### Effective hole mass, band gap and effective electron mass computed for crystals of space group Cm

The effective hole mass, band gap and effective electron mass given below for 7 crystals of space group Cm come from calculations with revTPSS in VASP. The geometries used here come from earlier relaxations with PBE. The column of mean atomic masses is derived from the formulas, not from the calculations.

```
crystal     mean atomic mass (u)  hole mass (mₑ)  band gap (eV)  electron mass (mₑ)
Cs4TeSe5                     105           2.402           0.93                 0.5
Cs4Te5Se                     125           1.978           0.60                 0.4
MnSiCO                        28           1.136           1.34                 1.3
HfSi3Ge2N8                    37           0.591           1.48                 0.3
Sc2AlInN4                     36           0.492           1.33                 0.5
Pb6Se5S                      139           0.282           1.32                 0.2
Si9Ge5                        44           0.172           0.51                 0.2
```

Across the table, the effective hole mass ranges from 0.172 mₑ for Si9Ge5 to 2.402 mₑ for Cs4TeSe5. The effective hole mass tends to follow the effective electron mass, being larger for most crystals whose effective electron mass is larger. A counterexample is MnSiCO, whose effective electron mass (1.3 mₑ) is larger than that of Cs4TeSe5 (0.5 mₑ) but whose effective hole mass (1.136 mₑ) is smaller than the value for Cs4TeSe5 (2.402 mₑ).